**Maximum gap near the Fermi level and maximum atomic spin moment for a set of lithium vacancies**

For 12 lithium vacancies, the maximum gap near the Fermi level and maximum atomic spin moment were calculated with r2SCAN, using VASP 6.6.1, and are given in the following table. All calculations use structures relaxed beforehand with PBEsol.

| crystal | crystal structure | defect | max. gap near the Fermi level (eV) | max. spin moment of an atom (μB) |
|---|---|---|---|---|
| Li3VO4 | Pmn2_1 | Li vacancy (site 1 of 2), cell of 31 atoms | 4.01 | 0.191 |
| Li5SbO5 | C2/m | Li vacancy (site 1 of 3), cell of 43 atoms | 3.75 | 0.104 |
| Li2TaSbO6 | R3 | Li vacancy (site 1 of 2), cell of 39 atoms | 3.60 | 0.069 |
| Li2NbSbO6 | R-3 | Li vacancy, cell of 39 atoms | 3.22 | 0.113 |
| RbLiSe | P4/nmm | Li vacancy, cell of 23 atoms | 3.04 | 0.127 |
| LiO | P6_3/mmc | Li vacancy (site 1 of 2), cell of 31 atoms | 2.96 | 0.063 |
| LiH2N | I-4 | Li vacancy (13-fold site), cell of 31 atoms | 2.92 | 0.338 |
| LiMgN | Pnma | Li vacancy, cell of 23 atoms | 2.78 | 0.135 |
| Li3CrO4 | Pmn2_1 | Li vacancy (site 2 of 2), cell of 31 atoms | 2.47 | 0.794 |
| Li2AlFeO4 | Pmn2_1 | Li vacancy, cell of 31 atoms | 2.03 | 3.926 |
| Li2MgMn3O8 | R-3m | Li vacancy, cell of 27 atoms | 1.67 | 2.854 |
| Li3N | P6/mmm | Li vacancy (6-fold site), cell of 31 atoms | 1.32 | 0.322 |

The maximum gap near the Fermi level ranges from 1.32 eV for the Li vacancy in Li3N to 4.01 eV for the Li vacancy in Li3VO4. The maximum gap near the Fermi level and the maximum atomic spin moment tend to move in opposite directions across the table. A counterexample is provided by the Li vacancy in Li3VO4 and the Li vacancy in LiO. The maximum gap near the Fermi level is 4.01 eV for the Li vacancy in Li3VO4 and 2.96 eV for the Li vacancy in LiO, so that of the Li vacancy in Li3VO4 is larger. The maximum atomic spin moment is 0.191 μB for the Li vacancy in Li3VO4 and 0.063 μB for the Li vacancy in LiO, so that of the Li vacancy in Li3VO4 is larger. The 3 crystals that contain antimony have a mean maximum gap near the Fermi level of 3.52 eV. For the remaining crystals the mean is 2.58 eV.